### Maximum atomic spin moment and gap between filled and empty levels for a set of point defects in crystals that contain oxygen

The table lists the maximum atomic spin moment and gap between filled and empty levels of 11 point defects in crystals that contain oxygen. All values were calculated with B3LYP in VASP 6.6.1. All crystal structures came from an earlier relaxation with PBE.

```
crystal	crystal structure	defect	max. spin moment of an atom (μB)	gap between filled and empty levels (eV)
MgCd2O3	P-3m1	Cd vacancy, cell of 23 atoms	0.34	0.000
CdSnO3	R32	Al-doped, cell of 30 atoms	0.17	0.000
MgZnW2O8	P2	Ta-doped, cell of 24 atoms	0.15	0.000
MgZn2O3	Cmc2_1	Zn vacancy (site 1 of 2), cell of 23 atoms	0.46	0.000
TiO2	C222_1	F-doped, cell of 36 atoms	0.24	0.740
ZrO2	P4_2/nmc	12.5% Ta	0.71	1.240
Si2N2O	Cmc2_1	25% Bi	0.24	1.452
Ba2LaSbO6	R-3	P-doped, cell of 40 atoms	0.34	1.918
SiO2	P4_12_12	Si vacancy, cell of 23 atoms	0.83	2.134
Ti3MnO8	P6_3mc	V-doped, cell of 24 atoms	3.00	2.176
LiAlO2	P4_12_12	12.5% N	0.56	3.006
```

Where the maximum atomic spin moment was larger, the gap between filled and empty levels was mostly larger too. An example that did not follow was the Zn vacancy in MgZn2O3 against Si2N2O with 25% Bi. The maximum atomic spin moment was 0.46 μB for the Zn vacancy in MgZn2O3 and 0.24 μB for Si2N2O with 25% Bi, yet the gap between filled and empty levels of the Zn vacancy in MgZn2O3 (0.000 eV) was smaller than that of Si2N2O with 25% Bi (1.452 eV). The mean gap between filled and empty levels was 0.000 eV for the 3 crystals that contain magnesium and 1.583 eV for the rest.